This memo covers 9 films with (100) faces. For each one the table gives ionisation energy, electron affinity and surface energy, as calculated with r2SCAN in the unnamed code.

```
crystal         crystal structure    film  ionisation energy (eV)  electron affinity (eV)  surface energy (J/m²)
GaIn3Te4(100)               I-42m   8.3 Å                    5.34                   4.587                   0.16
Cu2GeS3(100)                 Imm2   3.7 Å                    5.04                   3.986                   0.37
TeO2(100)                P4_12_12  12.1 Å                    6.02                   2.611                   0.46
Ga5Sb3As2(100)               Imm2   4.2 Å                    5.21                   3.804                   0.48
BeAg2SnS4(100)                I-4   5.6 Å                    5.82                   3.499                   0.64
RhP2(100)                  P2_1/c  15.8 Å                    5.35                   5.212                   1.18
BaZrO3(100)                I4/mcm  11.9 Å                    6.16                   2.116                   1.32
SnO2(100)                  rutile   7.2 Å                    8.28                   6.115                   1.46
BAsO4(100)                    I-4   6.9 Å                    7.42                   3.356                   1.96
```

Sorting by ionisation energy mostly sorts by surface energy as well: crystals with a higher ionisation energy generally show a higher surface energy. Compare TeO2(100) with RhP2(100): TeO2(100) has the higher ionisation energy, 6.02 eV against 5.35 eV, and still its surface energy is lower, 0.46 J/m² against 1.18 J/m².